# Table of density and volume per atom for crystals that contain lanthanum

Using UPET with PET-OMat-S, we calculated the density and volume per atom for 8 crystals that contain lanthanum. The table shows what came out. We list the mean atomic mass for reference. It is worked out from the formula, not from the calculations.

```
crystal             density (g/cm³)  mean atomic mass (u)  volume per atom (Å³)
LaGa5Ir (P4/mmm)              8.083                    97                19.949
LaSn2BiO6 (R-3)               6.421                    68                17.619
LaNdB8C4 (I4/mmm)             5.286                    30                 9.372
CaLaTlMoO6 (F-43m)            6.582                    58                14.514
LaRh2As2 (P4/nmm)             8.706                    99                18.865
LaAl2FeO6 (R32)               5.475                    34                10.455
LaAlGaAu3 (P2/m)             11.291                   138                20.259
KLaFeBiO6 (F-43m)             6.511                    54                13.743
```

The mean atomic mass and the volume per atom mostly rise together here. The tendency does not hold everywhere. Compare LaRh2As2 and LaGa5Ir: the mean atomic mass is 99 u for LaRh2As2 and 97 u for LaGa5Ir, while the volume per atom is 18.865 Å³ for LaRh2As2 and 19.949 Å³ for LaGa5Ir, so the volume per atom of LaRh2As2 is smaller. The volume per atom spans from 9.372 Å³ for LaNdB8C4 to 20.259 Å³ for LaAlGaAu3.